# Calculated surface energy, density of states near the Fermi level, maximum atomic spin moment and work function for films that contain rhodium

For 6 films that contain rhodium, the table gives the surface energy, density of states near the Fermi level, maximum atomic spin moment and work function. These values come from calculations with PBEsol, carried out in the unnamed code.

| crystal | crystal structure | film | surface energy (J/m²) | DOS within 0.2 eV of the Fermi level (states/eV per atom) | max. spin moment of an atom (μB) | work function (eV) |
|---|---|---|---|---|---|---|
| MnRhSb(110) | half-Heusler | 8.5 Å | 1.4 | 0.75 | 3.86 | 4.55 |
| CoRh(100) | C2/m | 4.2 Å | 2.3 | 1.14 | 1.99 | 5.17 |
| Co2Rh(10-10) | P-3m1 | 6.7 Å | 2.5 | 1.33 | 1.89 | 4.97 |
| Co3Rh(311) | Cu3Au type | 5.4 Å | 2.8 | 1.36 | 1.95 | 4.61 |
| Co2RhRu2(11-20) | R3m | 5.2 Å | 2.9 | 1.55 | 1.71 | 4.64 |
| CoPt2Rh(010) | C2/m | 4.0 Å | 2.5 | 1.57 | 2.11 | 5.04 |

No crystal in the table exceeds CoPt2Rh(010) in density of states near the Fermi level, which reaches 1.57 states/eV per atom there, and none falls below MnRhSb(110), at 0.75 states/eV per atom. On the whole, crystals with a higher surface energy also have a higher density of states near the Fermi level, though the pattern is not without exceptions. One exception is Co3Rh(311) compared with CoPt2Rh(010). Although the surface energy of Co3Rh(311) is higher, at 2.8 J/m² against 2.5 J/m², its density of states near the Fermi level of 1.36 states/eV per atom is lower than the 1.57 states/eV per atom of CoPt2Rh(010).